Using Quantum ESPRESSO at the PBE level, we computed the volume per atom and density of 13 crystals of space group R-3m. The table collects these results. The column with the mean atomic mass comes straight from the formula, not from the calculations.

```json
[
  {"crystal": "TiCrC2", "volume per atom (Å³)": 9.21, "density (g/cm³)": 5.58, "mean atomic mass (u)": 31.0},
  {"crystal": "TiAlC2", "volume per atom (Å³)": 10.02, "density (g/cm³)": 4.10, "mean atomic mass (u)": 24.7},
  {"crystal": "Ti3Nb2N5", "volume per atom (Å³)": 10.07, "density (g/cm³)": 6.59, "mean atomic mass (u)": 39.9},
  {"crystal": "Sc5Al2N7", "volume per atom (Å³)": 10.63, "density (g/cm³)": 4.21, "mean atomic mass (u)": 26.9},
  {"crystal": "TiTaC2", "volume per atom (Å³)": 10.71, "density (g/cm³)": 9.80, "mean atomic mass (u)": 63.2},
  {"crystal": "Sc3AlN4", "volume per atom (Å³)": 10.74, "density (g/cm³)": 4.21, "mean atomic mass (u)": 27.2},
  {"crystal": "LiSbO2", "volume per atom (Å³)": 12.97, "density (g/cm³)": 5.14, "mean atomic mass (u)": 40.2},
  {"crystal": "Ca2Pt3O8", "volume per atom (Å³)": 13.57, "density (g/cm³)": 7.47, "mean atomic mass (u)": 61.0},
  {"crystal": "InCu3O2", "volume per atom (Å³)": 16.41, "density (g/cm³)": 5.69, "mean atomic mass (u)": 56.2},
  {"crystal": "ScAlAs2", "volume per atom (Å³)": 19.69, "density (g/cm³)": 4.67, "mean atomic mass (u)": 55.4},
  {"crystal": "Sn2SeS", "volume per atom (Å³)": 26.32, "density (g/cm³)": 5.50, "mean atomic mass (u)": 87.1},
  {"crystal": "Cd7Te6Se", "volume per atom (Å³)": 28.02, "density (g/cm³)": 6.91, "mean atomic mass (u)": 116.5},
  {"crystal": "Sb", "volume per atom (Å³)": 31.94, "density (g/cm³)": 6.33, "mean atomic mass (u)": 121.8}
]
```

Compare the volume per atom with the mean atomic mass: where one is larger, the other is usually higher too. ScAlAs2 and TiTaC2 go against this. The volume per atom is larger for ScAlAs2 (19.69 Å³) than for TiTaC2 (10.71 Å³), whereas the mean atomic mass of ScAlAs2, 55.4 u, is lower than that of TiTaC2, 63.2 u. Among the crystals that contain titanium, 4 in number, the volume per atom averages 10.00 Å³. The other crystals average 18.92 Å³. The volume per atom ranges from 9.21 Å³ for TiCrC2 to 31.94 Å³ for Sb.